Listed below are the minimum direct gaps of 14 crystals that contain tin, as calculated with WC in SIESTA 5.4.2. The calculations were carried out on structures that had already been relaxed with r2SCAN. Unlike the other quantities, the mean atomic mass was not calculated but derived from the formula.

| crystal | structure | mean atomic mass (u) | minimum direct gap (eV) |
|---|---|---|---|
| KSnI3 | cubic perovskite | 107.7 | 0.23 |
| Sn9Pb3O16 | C222 | 69.5 | 0.26 |
| Sr2Sn | Pnma | 98.0 | 0.29 |
| ZnSnAsP | Cc | 72.5 | 0.37 |
| SnPb2Te2Se | P-3m1 | 144.5 | 0.40 |
| TiSn3S8 | R-3m | 55.0 | 0.52 |
| SnO2 | rutile | 50.2 | 0.69 |
| Ge3SnO8 | C2/m | 38.7 | 1.04 |
| Mg2SnS3 | P-3m1 | 43.9 | 1.52 |
| Ti3SnO8 | C2/m | 32.5 | 1.53 |
| HfSn3O8 | C222 | 55.2 | 2.35 |
| GeSnO4 | C2 | 42.6 | 2.66 |
| Ba2TiSnO6 | P4/mmm | 53.7 | 2.75 |
| Ba2TiSnO6 | Fm-3m | 53.7 | 2.86 |

An inverse relation between minimum direct gap and mean atomic mass is seen: the crystals with a larger minimum direct gap mostly show a lower mean atomic mass. The tendency does not hold for Ba2TiSnO6 (P4/mmm) and Ge3SnO8. With a minimum direct gap of 2.75 eV, Ba2TiSnO6 (P4/mmm) exceeds Ge3SnO8 (1.04 eV), but its mean atomic mass, 53.7 u, is higher than that of Ge3SnO8, 38.7 u. Values of the minimum direct gap range from 0.23 eV for KSnI3 to 2.86 eV for Ba2TiSnO6 (Fm-3m). When the table is divided into the 8 crystals that contain oxygen and the others, mean minimum direct gaps of 1.77 eV and 0.56 eV are found, respectively.